# Crystals with the rock-salt structure: lattice parameter a and density

Below, 8 crystals with the rock-salt structure are listed together with their lattice parameter a and density. All values were obtained from calculations with vdW-DF3-opt1 in Quantum ESPRESSO.

| crystal | a (Å) | density (g/cm³) |
|---|---|---|
| AlN | 4.0557 | 4.1 |
| GaN | 4.2363 | 7.3 |
| HfN | 4.5040 | 14.0 |
| AlAs | 5.2773 | 4.6 |
| MgSe | 5.4552 | 4.3 |
| YS | 5.4821 | 4.9 |
| HgSe | 5.7144 | 10.0 |
| LaS | 5.8269 | 5.7 |

Among the crystals listed, LaS has the largest lattice parameter a, at 5.8269 Å, and AlN the smallest, at 4.0557 Å. No consistent connection is found here between density and lattice parameter a. Averaged over the 3 crystals that contain nitrogen, the lattice parameter a is 4.2653 Å, compared with 5.5512 Å for the rest of the table.